The table lists the volume per atom and density of 8 crystals that contain boron, calculated with PET-OMat-S in UPET 0.3.1. The mean atomic mass column follows directly from each formula.

```
crystal          volume per atom (Å³)  mean atomic mass (u)  density (g/cm³)
AlBN2 (C2)                        9.1                 16.45              3.0
B4SbN3 (P-43m)                    8.8                 25.88              4.9
Al2InBN4 (P3m1)                  10.7                 29.45              4.6
TiVB2 (Amm2)                      9.8                 30.11              5.1
Ga3BP4 (P-43m)                   18.2                 42.98              3.9
Sc3B5As8 (Pm)                    17.3                 49.27              4.7
Cr6SiSnB (P-6)                   12.3                 52.18              7.0
TaNbB2 (P4/mmm)                  12.3                 73.87             10.0
```

Where the density is higher, the mean atomic mass is mostly higher too. B4SbN3 and Ga3BP4 do not fit. The density is higher for B4SbN3 (4.9 g/cm³ against 3.9 g/cm³), while the mean atomic mass of B4SbN3 is lower (25.88 u against 42.98 u). Although the atoms of Ga3BP4 are heavier, it is less dense than B4SbN3, since each atom occupies more volume, 18.2 Å³ against 8.8 Å³. Averaged over the 3 crystals that contain nitrogen, the density is 4.2 g/cm³. For the remaining crystals it is 6.1 g/cm³. Density ranges from 3.0 g/cm³ for AlBN2 to 10.0 g/cm³ for TaNbB2.